## Point defects in crystals that contain nitrogen: outward shift of the neighbours, maximum shift of a host atom, defect formation energy and density of states near the Fermi level

Below are outward shift of the neighbours, maximum shift of a host atom, defect formation energy and density of states near the Fermi level of 9 point defects in crystals that contain nitrogen. None of the values is measured. They were computed in VASP with PBEsol.

| crystal | crystal structure | defect | mean outward shift of neighbours (Å) | max. shift of a host atom (Å) | defect formation energy (eV) | DOS within 0.4 eV of the Fermi level (states/eV per atom) |
|---|---|---|---|---|---|---|
| AlB2PN2 | Imm2 | B vacancy (next to 4 N), cell of 29 atoms | 0.388 | 0.4 | −0.6 | 0.1 |
| TiTaWN3 | P-6 | W vacancy, cell of 35 atoms | 0.075 | 0.1 | 3.3 | 0.2 |
| Ti2CN | P4/mmm | Ti vacancy (next to 4 C and 2 N), cell of 31 atoms | 0.049 | 0.1 | 6.8 | 0.3 |
| ZrHfTiN3 | I4mm | Hf vacancy, cell of 29 atoms | 0.100 | 0.2 | 3.2 | 0.3 |
| HfTiN2 | P2/m | Hf vacancy (site 2 of 2), cell of 23 atoms | 0.082 | 0.1 | 3.3 | 0.3 |
| Ti4MoN5 | C2/m | Ti vacancy (site 2 of 2), cell of 29 atoms | 0.044 | 0.1 | 3.1 | 0.4 |
| TiNb2MoN4 | P-3m1 | Nb-on-Mo antisite, cell of 32 atoms | 0.014 | 0.0 | −1.3 | 0.4 |
| Zr2Ti3N5 | C2/m | N vacancy (next to 2 Ti and 4 Zr), cell of 29 atoms | 0.050 | 0.1 | 3.2 | 0.4 |
| ZrMoN2 | P-6m2 | N vacancy, −0.5% biaxial strain in the (0001) plane, cell of 35 atoms | −0.010 | 0.1 | 1.1 | 0.4 |

No crystal here exceeds the B vacancy in AlB2PN2 in outward shift of the neighbours, at 0.388 Å. None falls below the N vacancy in ZrMoN2, at −0.010 Å. The outward shift of the neighbours and the density of states near the Fermi level tend to move in opposite directions. Crystals with a larger outward shift of the neighbours mostly have a lower density of states near the Fermi level. The trend fails for the Hf vacancy in ZrHfTiN3 and the W vacancy in TiTaWN3. By outward shift of the neighbours, the Hf vacancy in ZrHfTiN3 is ahead: 0.100 Å against 0.075 Å. By density of states near the Fermi level, the result is higher for the Hf vacancy in ZrHfTiN3: 0.3 states/eV per atom against 0.2 states/eV per atom. A mean outward shift of the neighbours of 0.016 Å holds for the 3 crystals that contain molybdenum. The remaining ones average 0.124 Å.

The defects carry no charge. The energies assume atoms are exchanged with the pure elements.